## Calculated volume per atom and density of crystals that contain palladium

The following table gives the volume per atom and density of 16 crystals that contain palladium, as calculated with PBEsol in VASP. Unlike the other columns, the mean atomic mass was derived from the formula of each crystal rather than calculated.

```json
[
  {"crystal": "InAu4Pd2Bi", "structure": "P4/mmm", "mean atomic mass (u)": 165.6, "volume per atom (Å³)": 17.9, "density (g/cm³)": 15.3},
  {"crystal": "Ni2PdIrSi4", "structure": "Pm", "mean atomic mass (u)": 66.0, "volume per atom (Å³)": 13.2, "density (g/cm³)": 8.3},
  {"crystal": "FePd", "structure": "R-3m", "mean atomic mass (u)": 81.1, "volume per atom (Å³)": 13.3, "density (g/cm³)": 10.2},
  {"crystal": "Pd2PtBi3", "structure": "R-3c", "mean atomic mass (u)": 172.5, "volume per atom (Å³)": 22.3, "density (g/cm³)": 12.9},
  {"crystal": "Cd2Pd", "structure": "I4/mcm", "mean atomic mass (u)": 110.4, "volume per atom (Å³)": 19.2, "density (g/cm³)": 9.5},
  {"crystal": "InAuPd2", "structure": "P4_2/mmc", "mean atomic mass (u)": 131.2, "volume per atom (Å³)": 16.4, "density (g/cm³)": 13.3},
  {"crystal": "Fe2CoPd", "structure": "R-3m", "mean atomic mass (u)": 69.3, "volume per atom (Å³)": 12.1, "density (g/cm³)": 9.5},
  {"crystal": "PdPt3Ge4", "structure": "Pm", "mean atomic mass (u)": 122.8, "volume per atom (Å³)": 16.1, "density (g/cm³)": 12.7},
  {"crystal": "NiPd", "structure": "Fd-3m", "mean atomic mass (u)": 82.6, "volume per atom (Å³)": 12.7, "density (g/cm³)": 10.8},
  {"crystal": "Pd7Se2", "structure": "P2_1/c", "mean atomic mass (u)": 100.3, "volume per atom (Å³)": 15.3, "density (g/cm³)": 10.9},
  {"crystal": "CuPd2Bi", "structure": "P-6m2", "mean atomic mass (u)": 121.3, "volume per atom (Å³)": 18.8, "density (g/cm³)": 10.7},
  {"crystal": "Ni4PdPt3Si8", "structure": "Pm", "mean atomic mass (u)": 71.9, "volume per atom (Å³)": 13.4, "density (g/cm³)": 8.9},
  {"crystal": "Ta2PdO6", "structure": "Cmmm", "mean atomic mass (u)": 62.7, "volume per atom (Å³)": 11.8, "density (g/cm³)": 8.8},
  {"crystal": "V2Ni5Pd5", "structure": "Pmmm", "mean atomic mass (u)": 77.3, "volume per atom (Å³)": 12.5, "density (g/cm³)": 10.3},
  {"crystal": "YbPdPt4", "structure": "Cmmm", "mean atomic mass (u)": 176.6, "volume per atom (Å³)": 17.5, "density (g/cm³)": 16.8},
  {"crystal": "MnPdSb", "structure": "I-4m2", "mean atomic mass (u)": 94.4, "volume per atom (Å³)": 19.3, "density (g/cm³)": 8.1}
]
```

The volume per atom was largest for Pd2PtBi3, at 22.3 Å³, and smallest for Ta2PdO6, at 11.8 Å³. A tendency was apparent for the mean atomic mass to be higher in crystals whose volume per atom was larger. An exception to this tendency was MnPdSb: its volume per atom was larger than that of InAuPd2 (19.3 Å³ against 16.4 Å³), yet its mean atomic mass was lower (94.4 u against 131.2 u). Separating the 3 crystals that contain bismuth from the others gave a mean volume per atom of 19.7 Å³ for the former and 14.8 Å³ for the latter.